The table below covers 16 crystals that contain hafnium. The band gaps in it were calculated with LAK, using VASP 6.6.1. Before these calculations, the crystal structures had already been relaxed with r2SCAN+D3(BJ). Unlike the other values, the mean atomic mass doesn't come from a calculation. The formula fixes it.

```
crystal	structure	mean atomic mass (u)	band gap (eV)
Hf3Te2	I4/mmm	158.1	0.00
ZrHfSnTe6	P3m1	128.2	0.00
HfSnTe3S	Pm	118.7	0.00
HfSe2	CdI2 type	112.1	0.99
ZrHf4Se10	C2/m	106.3	0.89
HfSnTe2S2	P2/m	102.8	0.00
Hf3TiSe8	P-3m1	101.3	0.53
HfTiSe4	P2/m	90.4	0.22
HfSnTeS3	Pm	86.8	0.00
Hf4SeS7	P3m1	84.8	1.13
HfS2	CdI2 type	80.9	1.59
HfSnS4	P2/m	70.9	0.68
HfS3	P2_1/m	68.7	1.72
Hf2TiS6	C2/m	66.4	0.90
Zr2HfSnS8	Cm	61.3	1.25
HfTiS6	Pm	52.3	1.06
```

If you sort by mean atomic mass, the band gap mostly goes down, so a higher mean atomic mass tends to come with a smaller band gap. Not every crystal fits, though. HfSe2 has a mean atomic mass of 112.1 u against 86.8 u for HfSnTeS3, but its band gap, at 0.99 eV, is larger than the 0.00 eV of HfSnTeS3. Take the 5 crystals that contain tellurium. Their mean band gap is 0.00 eV. For the remaining crystals it's 1.00 eV.